This table covers 7 crystals of space group P6_3mc. For each crystal it gives the density, volume per atom, band gap and formation energy. The values come from calculations with PBEsol in SIESTA 5.4.2.

```
crystal     density (g/cm³)  volume per atom (Å³)  band gap (eV)  formation energy (eV/atom)
LiCuSb                6.085                 17.49            0.0                     -0.2193
LiBeSb                4.640                 16.43            0.9                     -0.2418
Sr2Li2AlSn            3.367                 27.52            0.0                     -0.3775
Na6ZnS4               2.336                 21.43            2.2                     -1.1314
K6ZnS4                2.294                 28.18            2.2                     -1.2269
Li6ZnS4               2.220                 16.00            2.9                     -1.2622
Ti2AlN3               3.965                 11.50            0.0                     -1.6382
```

No crystal in the table has a density above that of LiCuSb, which is 6.085 g/cm³. No crystal has one below that of Li6ZnS4, which is 2.220 g/cm³. Crystals with a higher density mostly have a smaller band gap. An exception is LiBeSb. Its density of 4.640 g/cm³ is higher than the 3.367 g/cm³ of Sr2Li2AlSn. Its band gap of 0.9 eV is larger than the 0.0 eV of Sr2Li2AlSn. The mean density is 2.283 g/cm³ for the 3 crystals that contain sulfur. It is 4.514 g/cm³ for the others.